Calculated volume per atom and density of crystals that contain silicon

For each of 9 crystals that contain silicon, volume per atom and density are given. These were obtained with PBEsol, run in GPAW.

\begin{tabular}{lrrr}
\hline
crystal & structure & volume per atom (Å³) & density (g/cm³) \\
\hline
ZrHf2SiC2 & P3m1 & 14.485 & 9.6 \\
HfNbSi2 & Pmmn & 16.369 & 8.3 \\
HfV4Si3 & I4/mcm & 13.855 & 7.0 \\
Ru2Si3 & Pbcn & 13.646 & 7.0 \\
Nb3Si3C5 & Cm & 10.523 & 6.1 \\
TiV4Si3 & I4/mcm & 13.109 & 5.3 \\
NiSi & P6\_3/mmc & 15.022 & 4.8 \\
ScAlSi & P-6m2 & 17.382 & 3.2 \\
Si2C & Cm & 13.017 & 2.9 \\
\hline
\end{tabular}

Of all entries, ScAlSi has the largest volume per atom (17.382 Å³) and Nb3Si3C5 the smallest (10.523 Å³). In this table, the volume per atom does not follow the density in any clear way.

Densities are obtained by dividing the mean atomic mass (in u) by the volume per atom (in Å³) and multiplying by 1.6605, which gives g/cm³. A mean volume per atom of 12.675 Å³ is found for the 3 crystals that contain carbon, against 14.897 Å³ for the rest.